This table gives calculated minimum direct gap and density for 12 crystals of space group C2/m. The method is PBEsol, and the program is VASP.

```
crystal      minimum direct gap (eV)  density (g/cm³)
Lu2AlGaO6                       3.78            8.347
CdPb3Te4                        1.00            8.132
YAlIn2N4                        1.40            6.926
Ge3SnTe4                        0.22            6.498
La2YAg3O6                       3.05            6.058
HfMoO5                          1.86            6.010
Ca2LaTaO6                       3.59            5.841
K2LaLuTe4                       1.42            5.289
Na2CaSnO4                       2.06            4.365
Ba4Cu2P3Cl3                     0.30            4.245
Li4AgF5                         2.79            3.931
SrCa3O4                         3.65            3.906
```

Knowing the density of a crystal here says little about its minimum direct gap. Of all entries, Lu2AlGaO6 shows the highest density and SrCa3O4 the lowest density.